### Computed electron affinity, ionisation energy and minimum direct gap for sheets that contain tellurium

Computed with LDA (Quantum ESPRESSO 7.5): electron affinity, ionisation energy and minimum direct gap for 9 sheets that contain tellurium. Relaxation was done separately, with PBE+D3(BJ).

```
crystal                       form  electron affinity (eV)  ionisation energy (eV)  minimum direct gap (eV)
In4Te2SeS             single layer                   4.607                   5.904                      1.3
InTe                  single layer                   4.245                   5.689                      1.5
Hf3TeSe5              single layer                   5.153                   5.427                      1.2
Sc2Te3                    3 layers                   5.165                   5.330                      0.9
GaGeTe                single layer                   4.466                   5.249                      0.8
GaTe       turned 180°, Te over Ga                   4.439                   5.109                      1.2
PtTe2                 single layer                   4.335                   4.949                      1.1
Sb2Te2Se                  3 layers                   4.717                   4.946                      0.2
Sb2Te3                    2 layers                   4.555                   4.910                      0.4
```

The largest minimum direct gap belongs to InTe (1.5 eV) and the smallest to Sb2Te2Se (0.2 eV). The minimum direct gap and the ionisation energy tend to move together: larger minimum direct gap, higher ionisation energy. Compare GaTe and Sc2Te3: the minimum direct gap of GaTe is larger (1.2 eV against 0.9 eV), while its ionisation energy is lower (5.109 eV against 5.330 eV). Another exception is PtTe2 against GaGeTe. The minimum direct gap of PtTe2 is larger, 1.1 eV against 0.8 eV, but its ionisation energy of 4.949 eV is lower than the 5.249 eV of GaGeTe.